Distance to the site's neighbours and density of states near the Fermi level across a set of sodium-doped crystals

This section looks at 14 sodium-doped crystals. For each of them, the distance to the site's neighbours and density of states near the Fermi level were calculated with r2SCAN, using VASP.

```
crystal    crystal structure                      defect  mean distance to neighbours (Å)  DOS within 0.4 eV of the Fermi level (states/eV per atom)
CaSi2                   R-3m  Na-doped, cell of 24 atoms                            3.071                                                       0.12
ZrHfN2                 P-6m2  Na-doped, cell of 36 atoms                            2.365                                                       0.24
HfC                rock salt  Na-doped, cell of 32 atoms                            2.430                                                       0.24
HfTi2C3                P-3m1  Na-doped, cell of 24 atoms                            2.366                                                       0.26
Au5Sn                    R32  Na-doped, cell of 24 atoms                            2.941                                                       0.26
TaC                rock salt  Na-doped, cell of 54 atoms                            2.304                                                       0.26
HfMoN2                 P-6m2  Na-doped, cell of 36 atoms                            2.363                                                       0.28
Hf2TaNbN4              P-6m2  Na-doped, cell of 32 atoms                            2.301                                                       0.28
HfTi2N3                P-3m1  Na-doped, cell of 24 atoms                            2.270                                                       0.32
CoSi2               fluorite  Na-doped, cell of 24 atoms                            2.439                                                       0.40
IrO2                P4_2/mnm  Na-doped, cell of 24 atoms                            2.123                                                       0.52
Zr                       hcp  Na-doped, cell of 36 atoms                            3.238                                                       0.98
Ta                       bcc  Na-doped, cell of 32 atoms                            2.899                                                       1.23
ZrHfV4                 F-43m  Na-doped, cell of 24 atoms                            3.231                                                       1.45
```

In this table, there is no clear relation between the density of states near the Fermi level and the distance to the site's neighbours. Looking at the distance to the site's neighbours, the two ends of the range are Na-doped Zr with 3.238 Å and Na-doped IrO2 with 2.123 Å. The 3 crystals that contain zirconium have a mean distance to the site's neighbours of 2.945 Å, while the others have a mean distance to the site's neighbours of 2.501 Å.